**Minimum direct gap, formation energy and density for crystals of space group I4_1/a**

Below are the minimum direct gap, formation energy and density of 10 crystals of space group I4_1/a. All values were calculated at the PBEsol level with the unnamed plane-wave code.

| crystal | minimum direct gap (eV) | formation energy (eV/atom) | density (g/cm³) |
|---|---|---|---|
| ZrSiO4 | 4.33 | −3.1708 | 5.2 |
| CaMoO4 | 3.38 | −2.5936 | 4.3 |
| LuBiO4 | 0.65 | −2.0498 | 9.9 |
| ZnMoO4 | 1.79 | −1.7546 | 5.6 |
| ScNbO4 | 3.62 | −3.1286 | 5.2 |
| LaNbSe4 | 0.73 | −1.0622 | 5.5 |
| MoPbO4 | 2.71 | −1.8474 | 6.9 |
| LaNbS4 | 1.23 | −1.3442 | 4.1 |
| ZrHfO4 | 4.26 | −3.5088 | 8.4 |
| BaWSe4 | 0.93 | −0.7552 | 5.7 |

There is a general tendency for the formation energy to be lower in crystals whose minimum direct gap is larger, with some departures. An exception is LaNbS4: its minimum direct gap (1.23 eV) is larger than that of LuBiO4 (0.65 eV), yet its formation energy (−1.3442 eV/atom) is higher than that of LuBiO4 (−2.0498 eV/atom).